Crystals that contain tin: Fermi velocity and density

Here are 9 crystals that contain tin. We calculated their Fermi velocity and density with r2SCAN+rVV10, using VASP.

```
crystal   structure  mean Fermi velocity (×10⁵ m/s)  density (g/cm³)
Pt3Sn    Cu3Au type                            3.26           18.059
SnSe       P4_2/mmc                            5.67            5.600
CuAu2Sn     Heusler                            9.83           13.653
SiSn2C          R3m                            7.29            5.796
GeSnTe2        P4mm                            5.00            6.066
SnPb         P4/mmm                           12.50            8.884
LiPd2Sn     Heusler                            9.20            9.121
CuPd2Sn     Heusler                            9.72           10.736
SiSn      CsCl type                           14.25            5.844
```

What about the density and the Fermi velocity? In this table I don't see a clear link between them. The density of SiSn2C is 5.796 g/cm³. For SiSn it's 5.844 g/cm³. Almost the same. But the Fermi velocity is 7.29 ×10⁵ m/s for one and 14.25 ×10⁵ m/s for the other.